Each row below is one of 12 films that contain silicon, with its mean nearest-neighbour distance and surface energy as calculated by SevenNet using SevenNet-l3i5.

| crystal | crystal structure | film | mean nearest-neighbour distance (Å) | surface energy (J/m²) |
|---|---|---|---|---|
| WMoSi4(010) | Cmmm | 15.6 Å | 2.6246 | 1.7 |
| TaMoSi2Ge2(100) | C2/m | 4.1 Å | 2.6114 | 0.9 |
| ZrTiSi2(010) | Pmc2_1 | 5.1 Å | 2.5271 | 2.0 |
| TiSi2(001) | Cmcm | 9.0 Å | 2.5230 | 1.8 |
| ThOsSi3(100) | I4mm | 12.6 Å | 2.5162 | 1.2 |
| ThCoSi3(100) | I4mm | 10.3 Å | 2.4211 | 1.2 |
| Pt2Si(010) | Pnma | 7.3 Å | 2.4185 | 1.3 |
| YFe2Si2(100) | I4/mmm | 7.8 Å | 2.3535 | 1.9 |
| Co2SiGe(001) | P2_1 | 4.6 Å | 2.3115 | 1.7 |
| NiSi(100) | Pnma | 5.1 Å | 2.3019 | 2.0 |
| In2Si2O7(110) | C2/m | 5.2 Å | 1.7365 | 0.8 |
| SiO2(110) | I-4 | 18.8 Å | 1.6110 | 1.6 |

The largest mean nearest-neighbour distance in this set belongs to WMoSi4(010) (2.6246 Å). The smallest belongs to SiO2(110) (1.6110 Å). For these crystals, surface energy and mean nearest-neighbour distance vary largely independently of each other.